## Density and volume per atom of crystals of space group P6_3/mmc: calculated values

Listed below are 16 crystals of space group P6_3/mmc together with their density and volume per atom. These quantities were computed with PBE, and the calculations were run in the unnamed code. Of the quantities listed, the mean atomic mass alone is taken from the formula and not from the calculations.

```
crystal  density (g/cm³)  mean atomic mass (u)  volume per atom (Å³)
CdW3                16.1                165.98                  17.1
ZrRe3               16.3                162.46                  16.6
BeIr3               18.1                146.42                  13.4
CoW2                16.2                142.20                  14.5
Mo2Bi               10.6                133.63                  20.9
Ti2W3               12.9                129.45                  16.6
HgBr3                5.4                110.08                  33.8
RbBr                 2.6                 82.69                  53.2
V2Cd                 7.1                 71.43                  16.7
Fe2Co3               8.9                 57.70                  10.8
Fe3Co2               8.2                 57.08                  11.6
LiCuCl3              2.6                 35.37                  22.4
Sc2SiF2              3.3                 31.20                  15.7
Si2S                 3.0                 29.41                  16.3
Mg3TiN3              2.8                 23.26                  13.8
Si3C2                3.4                 21.66                  10.5
```

Among the crystals in the table, 3 contain tungsten. Their mean density is 15.1 g/cm³, compared with 7.1 g/cm³ for the remainder. The mean atomic mass and the density vary largely in the same direction: a higher mean atomic mass usually coincides with a higher density. A counterexample is provided by RbBr and Si3C2. With a mean atomic mass of 82.69 u, RbBr exceeds the 21.66 u of Si3C2 in this respect, yet its density is lower: 2.6 g/cm³, as opposed to 3.4 g/cm³ for Si3C2. Although the atoms of RbBr are heavier, it is the less dense of the two, because they occupy more space: a volume per atom of 53.2 Å³ against 10.5 Å³ for Si3C2. Since density equals the mean atomic mass divided by the volume per atom, this larger volume accounts for the result. A further exception is found for HgBr3 and Fe2Co3: HgBr3 has the higher mean atomic mass of the two (110.08 u against 57.70 u), yet its density of 5.4 g/cm³ is lower than that of Fe2Co3 (8.9 g/cm³). The lower density of HgBr3 compared with Fe2Co3, despite its heavier atoms, follows from its greater volume per atom, 33.8 Å³ as opposed to 10.8 Å³. Density being mean atomic mass over volume per atom, the additional space more than compensates for the greater mass.